**Degree of spin polarisation near the Fermi level, maximum atomic spin moment and Fermi velocity of crystals of space group P4/mmm**

The table lists the degree of spin polarisation near the Fermi level, maximum atomic spin moment and Fermi velocity of 7 crystals of space group P4/mmm. All values were calculated with vdW-DF-cx in SIESTA. The crystal structures had been relaxed with PBEsol before these calculations.

| crystal | degree of spin polarisation (%) | max. spin moment of an atom (μB) | mean Fermi velocity (×10⁵ m/s) |
|---|---|---|---|
| Co3Cu | 70 | 1.5 | 2.801 |
| GaFe2Au | 53 | 2.4 | 2.835 |
| Co3Ir | 15 | 1.6 | 2.940 |
| Co3Pd | 72 | 1.7 | 3.078 |
| FeCo2Ni | 50 | 2.6 | 3.146 |
| FeCo2Pt | 43 | 2.7 | 3.148 |
| FeCo2Pd | 66 | 2.7 | 3.410 |

The highest Fermi velocity here is 3.410 ×10⁵ m/s, for FeCo2Pd. The lowest is 2.801 ×10⁵ m/s, for Co3Cu. Where the maximum atomic spin moment is larger, the Fermi velocity is mostly higher too. GaFe2Au and Co3Ir do not fit the tendency. The maximum atomic spin moment is 2.4 μB for GaFe2Au and 1.6 μB for Co3Ir. The Fermi velocity is 2.835 ×10⁵ m/s for GaFe2Au and 2.940 ×10⁵ m/s for Co3Ir, so the Fermi velocity of GaFe2Au is lower. FeCo2Ni 3.146 ×10⁵ m/s, FeCo2Pd 3.410 ×10⁵ m/s, FeCo2Pt 3.148 ×10⁵ m/s: one element is replaced by the one below it in the same group. The Fermi velocity follows no single direction. Split the table into the 4 crystals that contain iron and the rest. The mean Fermi velocity is 3.135 ×10⁵ m/s for the first group and 2.940 ×10⁵ m/s for the second.